### Calculated values of maximum atomic spin moment, distance to the site's neighbours and change in volume per atom across point defects in crystals that contain nickel

For 10 point defects in crystals that contain nickel, the maximum atomic spin moment, distance to the site's neighbours and change in volume per atom were calculated with PBEsol using VASP, and the results are collected in the table below.

```
crystal    crystal structure                      defect  max. spin moment of an atom (μB)  mean distance to neighbours (Å)  change in volume (%)
Eu3In4Ni4              I-43m                      25% Zn                             6.578                           2.6612                 2.950
ScNi3             Cu3Au type                    4.17% Co                             1.098                           2.5806                -0.108
FeCoNiPd                Pmmm                      25% Cu                             2.891                           2.5779                 0.613
NiSb               NiAs type                    6.25% Fe                             0.766                           2.5640                -0.224
CoNi                 WC type  Au-doped, cell of 36 atoms                             1.666                           2.5317                 1.923
Fe3CoNiPd               P4mm                    16.7% Al                             2.895                           2.5247                 0.789
FeCoNi                  P3m1                    11.1% Zn                             2.373                           2.5064                 1.006
CoNi3O4                 P2/m  Cu-doped, cell of 32 atoms                             2.291                           2.1188                 0.190
ZnNi2O4               I4_1/a  Li-doped, cell of 28 atoms                             0.672                           1.9716                -1.023
Sr2NiMoO6               I4/m                     8.33% N                             1.425                           1.8233                -1.151
```

Eu3In4Ni4 with 25% Zn tops the table for maximum atomic spin moment with 6.578 μB, while Li-doped ZnNi2O4 comes last with 0.672 μB. The change in volume per atom and the maximum atomic spin moment broadly move together: crystals with a larger change in volume per atom mostly show a larger maximum atomic spin moment. The tendency does not hold for Au-doped CoNi and FeCoNiPd with 25% Cu. The change in volume per atom is 1.923 % for Au-doped CoNi and 0.613 % for FeCoNiPd with 25% Cu, while the maximum atomic spin moment is 1.666 μB and 2.891 μB respectively, so the maximum atomic spin moment of Au-doped CoNi is smaller.